Computed formation energy and mean nearest-neighbour distance for crystals of four elements

I've put the formation energy and mean nearest-neighbour distance of 10 crystals of four elements into the table below. The figures come from PBE calculations run in VASP.

```
crystal       structure  formation energy (eV/atom)  mean nearest-neighbour distance (Å)
Zn3Cd3Se2C2        Cmm2                       0.347                                2.292
In4SbP2N          P-4m2                       0.027                                2.502
Ni3Cu2Ag3Sn4       P2/m                      -0.006                                2.610
CuAg2Br2Cl         P3m1                      -0.318                                2.766
Sn2Pb2Te3Se      P4/mmm                      -0.363                                3.155
ZrHfRu3N5          Imm2                      -0.387                                2.106
AlB2PN2            P3m1                      -0.595                                1.658
NaCuH2O2           Pccm                      -0.863                                1.420
BaCu2PbO4          Amm2                      -1.203                                2.085
LiTi2SbO6            R3                      -2.443                                1.923
```

Of all the crystals here, Zn3Cd3Se2C2 has the highest formation energy (0.347 eV/atom) and LiTi2SbO6 the lowest (-2.443 eV/atom). There is a general tendency for the mean nearest-neighbour distance to be larger where the formation energy is higher. Zn3Cd3Se2C2 has a higher formation energy than Sn2Pb2Te3Se (0.347 eV/atom against -0.363 eV/atom), but its mean nearest-neighbour distance, 2.292 Å, is smaller than that of Sn2Pb2Te3Se, 3.155 Å. Likewise, In4SbP2N has a formation energy of 0.027 eV/atom and CuAg2Br2Cl one of -0.318 eV/atom, so the formation energy of In4SbP2N is higher. Even so, the mean nearest-neighbour distance of In4SbP2N (2.502 Å) is smaller than that of CuAg2Br2Cl (2.766 Å). The 3 crystals that contain oxygen have a mean formation energy of -1.503 eV/atom, compared with -0.185 eV/atom for the rest.